The table below lists 12 point defects in crystals that contain cobalt with their outward shift of the neighbours and defect formation energy, all calculated with PET-OMat-S in UPET 0.3.1.

| crystal | crystal structure | defect | mean outward shift of neighbours (Å) | defect formation energy (eV) |
|---|---|---|---|---|
| CoSi2 | I4/mmm | Si vacancy, −1.2% biaxial strain in the (001) plane, cell of 23 atoms | −0.03 | 2.06 |
| CoNiSi2 | P2_1 | Ni-on-Co antisite, cell of 32 atoms | 0.01 | 0.49 |
| CoSb3 | Im-3 | Co-on-Sb antisite, cell of 32 atoms | −0.07 | 2.47 |
| TiVCo2Si2 | Pmn2_1 | Ti-on-V antisite, cell of 24 atoms | 0.01 | −0.68 |
| Co3Au | Cu3Au type | Au-on-Co antisite, cell of 32 atoms | 0.09 | −0.12 |
| Mn2Co21B6 | Fm-3m | Co vacancy (12-fold site), cell of 28 atoms | −0.01 | 1.00 |
| BeCo | CsCl type | Be-on-Co antisite, cell of 32 atoms | 0.04 | 0.49 |
| AlFeCo2 | Heusler | Co-on-Al antisite, cell of 32 atoms | −0.02 | 1.75 |
| CoSbS | P2_13 | S vacancy, cell of 23 atoms | −0.04 | 2.74 |
| HfCo2 | cubic Laves | Co vacancy, cell of 23 atoms | −0.02 | 1.51 |
| CoRu2Mo | P4/mmm | Mo vacancy, cell of 31 atoms | −0.01 | 2.95 |
| CoNi3Si8 | P4/mmm | Ni vacancy (site 1 of 2), cell of 47 atoms | −0.13 | 2.49 |

The outward shift of the neighbours and the defect formation energy tend to move in opposite directions in this table. The Mo vacancy in CoRu2Mo and the Si vacancy in CoSi2 go against this: the outward shift of the neighbours of the Mo vacancy in CoRu2Mo is larger (−0.01 Å against −0.03 Å), yet its defect formation energy is higher (2.95 eV against 2.06 eV). The Mo vacancy in CoRu2Mo has the highest defect formation energy in the table at 2.95 eV, and the Ti-on-V antisite in TiVCo2Si2 the lowest defect formation energy at −0.68 eV.

All defects here are neutral. Their energies refer to atoms exchanged with the pure elements.